Computed density and lattice parameter c of selected crystals of the CdI2 type

This table collects calculated density and lattice parameter c for 12 crystals of the CdI2 type. The calculations were carried out in Quantum ESPRESSO 7.5 with LDA.

| crystal | density (g/cm³) | c (Å) |
|---|---|---|
| Co2Pd | 10.6 | 6.1430 |
| PdTe2 | 8.5 | 5.0266 |
| ZrSe2 | 5.9 | 5.9427 |
| ZrTe2 | 6.9 | 6.4822 |
| Ti2S | 4.6 | 5.0126 |
| VSe2 | 6.4 | 5.9299 |
| NiTe2 | 8.1 | 5.0981 |
| TiTe2 | 6.8 | 6.3310 |
| Ti2Se | 5.8 | 5.4660 |
| Ag2H | 10.4 | 4.8186 |
| HfSe2 | 8.0 | 5.9744 |
| ZrS2 | 4.1 | 5.6488 |

No clear trend links the lattice parameter c to the density in this set of results. In the series ZrS2 4.1 g/cm³, ZrSe2 5.9 g/cm³, ZrTe2 6.9 g/cm³, only one element changes, moving down its group, and the density rises at each step.